## Table of minimum direct gap, mean nearest-neighbour distance and surface energy for films that contain copper

The table below lists the minimum direct gap, mean nearest-neighbour distance and surface energy of 11 films that contain copper, which I calculated with PBE in VASP.

```
crystal           crystal structure    film  minimum direct gap (eV)  mean nearest-neighbour distance (Å)  surface energy (J/m²)
RbCuTe(100)                  P4/nmm   7.1 Å                     0.91                               2.8744                    0.1
InCuSe2(11-20)                  R3m   4.2 Å                     1.18                               2.4602                    0.2
CuAgGeSe3(010)                   Cm   6.2 Å                     0.62                               2.4047                    0.2
LiCuO(110)                   I4/mmm  12.0 Å                     1.66                               1.8952                    0.3
GaCuSeS(010)                     Cc   7.8 Å                     1.16                               2.2930                    0.3
CuInS2(110)                   I-42d   9.9 Å                     0.61                               2.3268                    0.4
LaCuTeO(100)                 P4/nmm   6.3 Å                     0.85                               2.4271                    0.6
GaInCu2O4(11-20)              P-3m1   6.4 Å                     0.51                               1.8891                    0.6
AlInCu2O4(010)                 C2/m   6.2 Å                     0.40                               1.8773                    0.7
LaCuO2(11-20)                  R-3m   5.8 Å                     1.80                               1.9366                    0.7
ScInCu2O4(11-20)              P-3m1   5.0 Å                     0.55                               1.8972                    0.9
```

Crystals with a larger mean nearest-neighbour distance tend to have a lower surface energy, although the trend is not without exceptions. This does not hold for LaCuTeO(100) and LiCuO(110). Although the mean nearest-neighbour distance of LaCuTeO(100) is larger (2.4271 Å compared with 1.8952 Å), its surface energy of 0.6 J/m² is higher than the 0.3 J/m² of LiCuO(110). InCuSe2(11-20) and LaCuTeO(100) have nearly the same mean nearest-neighbour distance (2.4602 Å and 2.4271 Å), but clearly different surface energies (0.2 J/m² and 0.6 J/m²).